Here are 9 films that contain gallium. For each I give the band gap, mean nearest-neighbour distance and surface energy as I calculated them at the PBEsol level with the unnamed code.

| crystal | crystal structure | film | band gap (eV) | mean nearest-neighbour distance (Å) | surface energy (J/m²) |
|---|---|---|---|---|---|
| Al3Ga2Sb5(100) | C2 | 19.4 Å | 0.541 | 2.660 | 0.83 |
| GaInAs2(11-20) | R3m | 8.3 Å | 1.025 | 2.486 | 0.56 |
| Ga3In2As5(100) | I-4m2 | 4.1 Å | 1.150 | 2.447 | 0.51 |
| Ga2AgAsSe2(100) | I-4m2 | 6.0 Å | 0.000 | 2.446 | 0.52 |
| GaIn3P4(010) | Cm | 10.2 Å | 0.973 | 2.438 | 0.70 |
| AlGa4As4P(010) | Cm | 7.9 Å | 0.980 | 2.396 | 0.74 |
| GaAlN2(11-20) | R3m | 7.8 Å | 1.901 | 1.858 | 2.18 |
| VGaC2(11-20) | P3m1 | 5.1 Å | 0.000 | 1.857 | 1.51 |
| MgGa2SiN4(100) | I-42m | 6.8 Å | 0.000 | 1.815 | 3.31 |

- I see a general trend: a larger mean nearest-neighbour distance usually comes with a lower surface energy.
- One case that goes against this is Al3Ga2Sb5(100) and Ga2AgAsSe2(100): Al3Ga2Sb5(100) has the larger mean nearest-neighbour distance of the two (2.660 Å against 2.446 Å), yet its surface energy of 0.83 J/m² is higher than the 0.52 J/m² of Ga2AgAsSe2(100).
- Among the 4 crystals that contain arsenic, the mean surface energy is 0.58 J/m², compared with 1.71 J/m² for the remaining ones.